For 9 crystals of the CsCl type that contain gold, the elastic constant C44 and lattice parameter a were calculated with PBEsol using GPAW and are given below.

```
crystal,C44 (GPa),a (Å)
LuAu,49.1,3.481
HfAu,41.7,3.364
LiAu,46.0,3.087
MnAu,84.2,3.150
YAu,38.3,3.551
MgAu,58.2,3.261
TiAu,68.8,3.229
CdAu,50.8,3.319
LaAu,21.6,3.721
```

The lattice parameter a ranges from 3.087 Å for LiAu to 3.721 Å for LaAu. As a tendency, the lattice parameter a is smaller for the crystals with a higher elastic constant C44. The tendency fails for MgAu and LiAu. Although MgAu has the higher elastic constant C44, 58.2 GPa against 46.0 GPa, its lattice parameter a of 3.261 Å is larger than the 3.087 Å of LiAu.